The data set covers 11 films with (110) faces. Their band gap, ionisation energy and electron affinity are computed values, from HSE06@PBE calculations run in GPAW. The calculations use structures previously relaxed with a different method, PBE.

| crystal | crystal structure | film | band gap (eV) | ionisation energy (eV) | electron affinity (eV) |
|---|---|---|---|---|---|
| GeSnO4(110) | I4_1md | 9.4 Å | 3.059 | 9.3 | 6.28 |
| Y2Si2O7(110) | C2/m | 5.4 Å | 5.359 | 7.4 | 2.07 |
| CdS(110) | zinc blende | 16.8 Å | 2.178 | 6.7 | 4.48 |
| RbNaICl(110) | P4mm | 6.5 Å | 4.983 | 6.6 | 1.64 |
| LiI(110) | rock salt | 17.0 Å | 4.677 | 6.5 | 1.87 |
| BP(110) | zinc blende | 8.0 Å | 1.418 | 6.1 | 4.71 |
| MgSe(110) | rock salt | 3.9 Å | 2.607 | 5.9 | 3.34 |
| Ga2AsP(110) | Pmc2_1 | 6.9 Å | 2.013 | 5.6 | 3.54 |
| AlSb(110) | zinc blende | 19.8 Å | 1.264 | 5.1 | 3.87 |
| Ga3SbP2(110) | – | 12 Å, Sb at the surface | 0.798 | 4.4 | 3.63 |
| Ca3BN3(110) | P4/mmm | 7.6 Å | 1.857 | 3.7 | 1.82 |

On the whole, band gap and ionisation energy rise together: where the band gap is larger, the ionisation energy tends to be higher as well. RbNaICl(110) and GeSnO4(110) go against this tendency. The band gap of RbNaICl(110) is larger (4.983 eV compared with 3.059 eV), but its ionisation energy, at 6.6 eV, is lower than the 9.3 eV of GeSnO4(110). The same holds for LiI(110) compared with CdS(110): although the band gap of LiI(110) (4.677 eV) is larger than that of CdS(110) (2.178 eV), the ionisation energy of LiI(110) is lower, at 6.5 eV against 6.7 eV. The values of ionisation energy span from 3.7 eV (Ca3BN3(110)) up to 9.3 eV (GeSnO4(110)).